## Shear modulus, density of states near the Fermi level, longitudinal speed of sound and Poisson's ratio for a set of crystals of two elements

We calculated the shear modulus, density of states near the Fermi level, longitudinal speed of sound and Poisson's ratio of 9 crystals of two elements with r2SCAN. The calculations used VASP 6.6.1. The table gives the results.

| crystal | structure | shear modulus (GPa) | DOS within 0.2 eV of the Fermi level (states/eV per atom) | longitudinal speed of sound (km/s) | Poisson's ratio |
|---|---|---|---|---|---|
| TaIr3 | Cu3Au type | 224.08 | 0.318 | 5.5 | 0.237 |
| WMo | Cmme | 144.85 | 0.488 | 5.8 | 0.290 |
| TaP | WC type | 132.17 | 0.142 | 5.9 | 0.241 |
| Ni3Ru | Cu3Au type | 101.99 | 1.691 | 6.2 | 0.322 |
| YO | rock salt | 88.94 | 0.396 | 6.6 | 0.260 |
| TaSi | rock salt | 79.33 | 0.535 | 5.2 | 0.298 |
| AlPd3 | Cu3Au type | 57.10 | 0.754 | 5.1 | 0.359 |
| Sn5C3 | P-43m | 42.29 | 0.172 | 4.8 | 0.297 |
| In2Au | antifluorite | 22.45 | 0.335 | 3.2 | 0.354 |

The highest longitudinal speed of sound in the table belongs to YO (6.6 km/s). The lowest longitudinal speed of sound belongs to In2Au (3.2 km/s). The shear modulus largely follows the longitudinal speed of sound. Crystals with a higher longitudinal speed of sound mostly show a higher shear modulus. YO and TaIr3 go against this trend. The longitudinal speed of sound of YO is higher (6.6 km/s against 5.5 km/s). Yet its shear modulus is lower: 88.94 GPa against 224.08 GPa.